The values below are elastic constant C12, band gap and elastic constant C44 of 6 crystals of space group P3m1, computed with PBEsol as implemented in GPAW.

```
crystal     C12 (GPa)  band gap (eV)  C44 (GPa)
CsTiTlH6        10.67            1.5      11.79
MgHg2Te2S       34.93            0.0      11.84
Mg2CdTe2Se      32.26            1.1      11.85
Al2BAs3         45.82            0.4      39.98
TaSiC2         126.85            0.0      67.85
WSiC2          139.37            0.0      71.96
```

As a tendency, band gap and elastic constant C12 move in opposite directions across these crystals. The tendency does not hold for Al2BAs3 and MgHg2Te2S. With 0.4 eV against 0.0 eV, Al2BAs3 leads in band gap, while its elastic constant C12 of 45.82 GPa is higher than the 34.93 GPa of MgHg2Te2S.